Density of states near the Fermi level and substitution energy across point defects in crystals that contain gallium

Below are 7 point defects in crystals that contain gallium. The density of states near the Fermi level and substitution energy shown for them are PBEsol results from the unnamed code.

| crystal | crystal structure | defect | DOS within 0.4 eV of the Fermi level (states/eV per atom) | substitution energy (eV) |
|---|---|---|---|---|
| Ga4Sb3As | P-43m | S-doped, cell of 32 atoms | 0.1 | 0.24 |
| GaInTe2 | R-3m | Pb-doped, cell of 52 atoms | 0.4 | 0.08 |
| Nb2GaC | P6_3/mmc | Si-doped, cell of 32 atoms | 0.4 | -0.06 |
| Ga5Pd | I4/mcm | Si-doped, cell of 24 atoms | 0.2 | 0.53 |
| Ga2SbAs | R3m | Ge-doped, cell of 28 atoms | 0.1 | 0.69 |
| Th2Ga | I4/mcm | Si-doped, cell of 24 atoms | 1.0 | -0.48 |
| GaFe3 | P6_3/mmc | Ni-doped, cell of 24 atoms | 0.8 | -0.15 |

Put the substitution energy next to the density of states near the Fermi level. Where the substitution energy is higher, the density of states near the Fermi level is mostly lower. Si-doped Ga5Pd and S-doped Ga4Sb3As break the pattern. The substitution energy of Si-doped Ga5Pd is higher: 0.53 eV against 0.24 eV. But its density of states near the Fermi level is higher: 0.2 states/eV per atom against 0.1 states/eV per atom.

The defects carry no charge. Their energies are given for exchange of atoms with the pure elements.